Crystals that contain cobalt: elastic constant C33, elastic constant C44, minimum optical phonon frequency and elastic constant C12

For each of 9 crystals that contain cobalt, the table gives elastic constant C33, elastic constant C44, minimum optical phonon frequency and elastic constant C12. These are SevenNet-l3i5 results obtained with SevenNet 0.13.0.

```
crystal     structure  C33 (GPa)  C44 (GPa)  min. optical phonon at Γ (cm⁻¹)  C12 (GPa)
Fe4Co3             R3      436.4       60.2                           127.17        210
Fe6CoPt        P4/mmm      275.7       96.2                            60.71        181
CoCuAgIr         P3m1      265.8       43.2                            52.45        175
Co2Ni3Si10       R-3m      220.2       23.7                            44.79        147
Nb2CoNiSi2       R-3m      210.9       62.4                           115.66        158
Al7Co4Ag3        P3m1      209.8       31.8                            24.78        100
Al4Co15        P4/mmm      173.7       96.5                            61.61        155
Al3Co        P4_2/mnm      122.8       44.8                            33.30         99
CoHgAsBr         P3m1       58.8        3.7                            12.16         22
```

As a tendency, minimum optical phonon frequency is higher in crystals whose elastic constant C12 is higher. Compare Fe6CoPt and Nb2CoNiSi2: elastic constant C12 181 GPa against 158 GPa, minimum optical phonon frequency 60.71 cm⁻¹ against 115.66 cm⁻¹. Here the higher elastic constant C12 comes with a minimum optical phonon frequency that is lower. The same departure occurs for CoCuAgIr relative to Al4Co15: with elastic constant C12 at 175 GPa against 155 GPa, the minimum optical phonon frequency of CoCuAgIr is lower, at 52.45 cm⁻¹ against 61.61 cm⁻¹.